The table holds calculated bulk modulus and volume per atom. It covers 12 crystals of three elements. The method is r2SCAN, and the program is the unnamed code.

```
crystal,bulk modulus (GPa),volume per atom (Å³)
BeSeO4 (I-4),33.54,12.9
Hg6Se5S (P3m1),50.81,29.0
SrMnF6 (Fm-3m),54.18,18.6
Al2PN (R3m),122.01,15.0
Ag2Au6Sn (Imm2),123.39,18.1
ScInN2 (Cm),141.91,14.9
LiPd2Si (Heusler),152.13,12.9
YAlN2 (P-6m2),155.29,14.0
Cu6PdPt (Fm-3m),179.69,12.4
ZnGa2O4 (spinel),197.72,10.3
AlGaO3 (R32),246.18,9.1
TaIrO4 (Cmmm),272.55,11.3
```

The bulk modulus ranges from 33.54 GPa for BeSeO4 to 272.55 GPa for TaIrO4. Where the volume per atom is larger, the bulk modulus is usually lower. Ag2Au6Sn and BeSeO4 are one exception to this. The volume per atom of Ag2Au6Sn is larger (18.1 Å³ against 12.9 Å³). Its bulk modulus is higher (123.39 GPa against 33.54 GPa). The mean bulk modulus is 187.50 GPa for the 4 crystals that contain oxygen. For the remaining crystals it is 122.43 GPa.